Calculated interlayer binding energy, band gap, layer spacing and mean nearest-neighbour distance of sheets that contain tellurium

The table below lists the interlayer binding energy, band gap, layer spacing and mean nearest-neighbour distance of 12 sheets that contain tellurium. All values were calculated with PBE+D3(BJ) in GPAW 26.7.0.

| crystal | form | binding energy of the two layers (J/m²) | band gap (eV) | layer spacing (Å) | mean nearest-neighbour distance (Å) |
|---|---|---|---|---|---|
| Tl2GePbTe2 | turned 180°, Te over Tl | 0.3822 | 0.000 | 12.1351 | 2.814 |
| HfTe2 | turned 180°, Te over Hf | 0.4513 | 0.000 | 6.7522 | 2.875 |
| ZrTe2 | parallel, Te over Zr | 0.4456 | 0.000 | 6.8774 | 2.888 |
| Ge2P2Te | parallel, P over P | 1.1171 | 0.000 | 10.8628 | 2.380 |
| ZrTeSe | turned 180°, Se over Se | 0.4133 | 0.000 | 6.5111 | 2.749 |
| WTeS | parallel, S over W | 0.6023 | 0.199 | 6.4225 | 2.523 |
| PtTeSe | turned 180°, Te over Se | 0.2889 | 0.398 | 6.4260 | 2.594 |
| BiAsTeSe2 | parallel, Te over Bi | 0.3874 | 0.480 | 9.7839 | 2.830 |
| Bi2Te3 | parallel, Te over Bi | 0.3734 | 0.683 | 10.5130 | 3.090 |
| MoTeSe | turned 180°, Te over Mo | 0.5805 | 0.742 | 6.6037 | 2.595 |
| WTeSe | parallel, Te over a hollow | 0.5874 | 0.948 | 6.6221 | 2.603 |
| InTe | parallel, Te over In | 0.3047 | 1.021 | 8.7040 | 2.815 |

The band gap does not follow the interlayer binding energy in any clear way here. The crystals Tl2GePbTe2 and BiAsTeSe2 agree closely in interlayer binding energy (0.3822 J/m² against 0.3874 J/m²) but differ markedly in band gap (0.000 eV against 0.480 eV).